## The bulk modulus and elastic constant C13 of crystals of three elements from calculation

For 9 crystals of three elements, the table gives the bulk modulus and elastic constant C13 as calculated with PW91 in SIESTA 5.4.2.

```
crystal,structure,bulk modulus (GPa),C13 (GPa)
Li2MgPb,P6_3/mmc,27,0
NaBiTe2,R-3m,31,23
LiLaAg2,P4/mmm,45,38
InH2F,P4/mmm,54,9
Cd2SeS,P4/mmm,68,40
Ge2SnC,P-6m2,74,27
Al3As2N,I-4m2,87,65
MgHg2N2,P-3m1,102,92
Al2NiRh,P4/mmm,179,151
```

As a tendency, a higher elastic constant C13 is found together with a higher bulk modulus. One exception is InH2F, whose bulk modulus (54 GPa) is higher than that of NaBiTe2 (31 GPa) while its elastic constant C13 (9 GPa) is lower than that of NaBiTe2 (23 GPa).